Listed below are 14 crystals that contain copper with their density, formation energy and volume per atom, as obtained from PBEsol calculations in VASP.

| crystal | density (g/cm³) | formation energy (eV/atom) | volume per atom (Å³) |
|---|---|---|---|
| CdCu2SiTe4 (Ama2) | 5.89 | −0.108 | 27.408 |
| CuAg3Br4 (P-43m) | 5.45 | −0.365 | 26.931 |
| Ga2CuAgTe2S2 (C2) | 5.54 | −0.345 | 23.617 |
| CaCuBi (Pnma) | 7.50 | −0.495 | 23.076 |
| CuPd5Sn6 (P-3m1) | 9.28 | −0.469 | 19.495 |
| Cu2Ag3AuSn2 (Amm2) | 10.86 | −0.006 | 16.913 |
| Ca3Cu8 (Im-3m) | 5.80 | −0.090 | 16.352 |
| LiCuS2 (Pnnm) | 3.53 | −0.566 | 15.828 |
| K2CuF4 (I4/mmm) | 3.44 | −2.281 | 15.032 |
| Cu3Pt2 (P-3m1) | 13.04 | 0.152 | 14.797 |
| CuIr (Cmmm) | 16.06 | 0.214 | 13.225 |
| Cu7Ag2Pd3 (P-4m2) | 10.34 | −0.048 | 13.110 |
| Fe2CuPd (P3m1) | 9.44 | 0.123 | 12.387 |
| AlInCu2O4 (Imm2) | 5.87 | −1.614 | 11.778 |

Among the listed crystals, the formation energy of CuIr is highest and that of K2CuF4 is lowest, with 0.214 eV/atom and −2.281 eV/atom respectively. Crystals with a higher density tend to have a higher formation energy as well. One deviation is found for CuPd5Sn6 and Ca3Cu8. The density is 9.28 g/cm³ for CuPd5Sn6 and 5.80 g/cm³ for Ca3Cu8, while the formation energy is −0.469 eV/atom and −0.090 eV/atom, so the formation energy of CuPd5Sn6 is lower despite its higher density. Calculations like these leave open whether all of the crystals can be made, and some of them exist only on paper.